For 6 crystals of space group Pbcn, the volume per atom and band gap were calculated with PBE using the unnamed plane-wave code, and the results are collected in the table below. With PBE, calculated volumes are generally slightly too large, and densities correspondingly slightly too low.

| crystal | volume per atom (Å³) | band gap (eV) |
|---|---|---|
| BP | 13.8 | 1.3 |
| SnO2 | 12.3 | 1.0 |
| MgH2 | 10.1 | 3.6 |
| Al2O3 | 8.6 | 5.3 |
| SiO2 | 7.9 | 5.3 |
| Hf2O | 15.5 | 0.0 |

On balance, a larger volume per atom goes with a smaller band gap in this set. One departure from the trend involves BP and SnO2. The volume per atom is 13.8 Å³ for BP and 12.3 Å³ for SnO2, whereas the band gap is 1.3 eV and 1.0 eV respectively, so the band gap of BP is larger despite its larger volume per atom. At 15.5 Å³, the volume per atom of Hf2O exceeds that of every other entry, and at 7.9 Å³, the volume per atom of SiO2 is below all the rest.